For 9 films with (110) faces, the ionisation energy, band gap and electron affinity were calculated with MS2, using GPAW, and the results are collected in the following table. Prior to these calculations, each crystal structure was relaxed with PBEsol.

| crystal | crystal structure | film | ionisation energy (eV) | band gap (eV) | electron affinity (eV) |
|---|---|---|---|---|---|
| GaP(110) | zinc blende | 5.8 Å | 5.63 | 0.548 | 5.1 |
| GaCuSe2(110) | I-42d | 5.9 Å | 5.38 | 0.672 | 4.7 |
| GaAs(110) | zinc blende | 16.0 Å | 5.10 | 1.020 | 4.1 |
| ZnSe(110) | zinc blende | 17.9 Å | 5.82 | 1.986 | 3.8 |
| ZnCdTe2(110) | I-42d | 11.1 Å | 5.32 | 1.742 | 3.6 |
| LiAgCl2(110) | P4/mmm | 5.3 Å | 5.45 | 2.049 | 3.4 |
| CsLi2Cl3(110) | Cmcm | 7.3 Å | 7.16 | 6.066 | 1.1 |
| Cs2SiF6(110) | Fm-3m | 9.4 Å | 8.05 | 7.015 | 1.0 |
| CsCl(110) | rock salt | 12.2 Å | 5.68 | 4.812 | 0.9 |

On the whole, a larger band gap is accompanied by a higher ionisation energy, though some exceptions occur. If ZnCdTe2(110) is compared with GaP(110), the tendency is seen to be reversed. The band gap of ZnCdTe2(110) (1.742 eV) is larger than that of GaP(110) (0.548 eV), whereas its ionisation energy (5.32 eV) is lower than that of GaP(110) (5.63 eV). Averaged over the 3 crystals that contain caesium, the ionisation energy comes to 6.96 eV, against 5.45 eV for the crystals that do not.